This table gives Fermi velocity and density of states near the Fermi level for 9 crystals that contain ruthenium. The values are not measured. They were calculated with HSE06, using the unnamed code. The structures used here are not relaxed with the same method. They were relaxed earlier with r2SCAN. Unlike the other columns, the mean atomic mass is fixed by the formula and needs no calculation.

```
crystal             mean atomic mass (u)  mean Fermi velocity (×10⁵ m/s)  DOS within 0.2 eV of the Fermi level (states/eV per atom)
Al2CoRu (Heusler)                  53.49                             9.7                                                      0.227
PtRu (WC type)                    148.07                             4.3                                                      1.070
AlRu (CsCl type)                   64.03                             6.7                                                      0.632
IrRu (WC type)                    146.64                             7.1                                                      0.660
TaCuRu2 (Heusler)                 111.66                             3.3                                                      1.045
TaRu3 (Cu3Au type)                121.04                             6.0                                                      0.887
AlGaRu2 (P4/mmm)                   74.71                             5.2                                                      0.675
Rh2Ru (Immm)                      102.30                             6.4                                                      0.669
Al2NiRu (Heusler)                  53.43                             5.1                                                      0.305
```

The density of states near the Fermi level and the mean atomic mass tend to rise together: a higher density of states near the Fermi level usually goes with a higher mean atomic mass. TaCuRu2 and IrRu do not follow this tendency. TaCuRu2 has the higher density of states near the Fermi level (1.045 states/eV per atom against 0.660 states/eV per atom), but its mean atomic mass is lower (111.66 u against 146.64 u). IrRu and Rh2Ru have nearly the same density of states near the Fermi level (0.660 states/eV per atom and 0.669 states/eV per atom), but clearly different mean atomic masses (146.64 u and 102.30 u). The mean density of states near the Fermi level is 0.460 states/eV per atom for the 4 crystals that contain aluminium and 0.866 states/eV per atom for the crystals that do not.